## Computed densities of states near the Fermi level, crystals that contain ruthenium

FLEUR was used with LDA to calculate the densities of states near the Fermi level of the 17 crystals that contain ruthenium tabulated below. The crystal structures had been relaxed beforehand with PBEsol, not with the method used for these calculations. The column giving mean atomic mass is obtained from each formula and is not an outcome of the calculations.

| crystal | structure | mean atomic mass (u) | DOS within 0.2 eV of the Fermi level (states/eV per atom) |
|---|---|---|---|
| CoNiRuSi6 | Imm2 | 43.0 | 0.36 |
| Al2Ru | CdI2 type | 51.7 | 0.59 |
| TiTaPtRu | Pmmm | 131.2 | 0.99 |
| IrRuSiGe | P4mm | 98.5 | 0.48 |
| Al2FeRu | P4/mmm | 52.7 | 0.99 |
| YRu3Si2 | P6/mmm | 74.7 | 0.91 |
| ScRu | CsCl type | 73.0 | 0.90 |
| Ta2RuW | P4/mmm | 161.7 | 0.44 |
| AgIrRuMo | P3m1 | 124.3 | 0.76 |
| TiRu2W | P4/mmm | 108.5 | 0.72 |
| CoRu7 | Im-3m | 95.8 | 1.97 |
| CoRu5 | P-6m2 | 94.0 | 0.94 |
| PtRu5 | P-6m2 | 116.7 | 0.90 |
| TaAlAgRu | I-4m2 | 104.2 | 0.94 |
| TaAlRu2 | P4/mmm | 102.5 | 0.23 |
| CoRu7 | Cmmm | 95.8 | 1.88 |
| Ru6CN2 | P312 | 71.8 | 0.93 |

The values of density of states near the Fermi level span from 0.23 states/eV per atom (TaAlRu2) up to 1.97 states/eV per atom (CoRu7 (Im-3m)). Within this table, mean atomic mass and density of states near the Fermi level show no clear relationship. CoRu7 (Im-3m) and CoRu5 have nearly the same mean atomic mass (95.8 u and 94.0 u) but clearly different values of density of states near the Fermi level (1.97 states/eV per atom and 0.94 states/eV per atom).